This page collects work function and density of states near the Fermi level for 8 films that contain carbon. All values come from PBE calculations in CP2K 2026.2. The crystal structures used here are relaxed beforehand with PBEsol.

| crystal | crystal structure | film | work function (eV) | DOS within 0.2 eV of the Fermi level (states/eV per atom) |
|---|---|---|---|---|
| Si3C(11-20) | R3m | 6.6 Å | 4.75 | 0.32 |
| WSiC2(11-20) | P3m1 | 7.7 Å | 4.59 | 0.35 |
| SiGe3SnPb2C(010) | Amm2 | 20.7 Å | 4.41 | 0.29 |
| TiNbAlC(10-10) | P-3m1 | 5.3 Å | 4.30 | 0.74 |
| HfTiC2(110) | P4/mmm | 8.9 Å | 4.10 | 0.17 |
| Ta2C(11-20) | CdI2 type | 7.7 Å | 3.65 | 0.62 |
| Zr3CN2(10-10) | P-3m1 | 5.6 Å | 3.58 | 0.50 |
| HfC(110) | rock salt | 13.0 Å | 3.55 | 0.30 |

We find no clear link between density of states near the Fermi level and work function in these data. At the top of the range for work function stands Si3C(11-20) with 4.75 eV. At the bottom stands HfC(110) with 3.55 eV.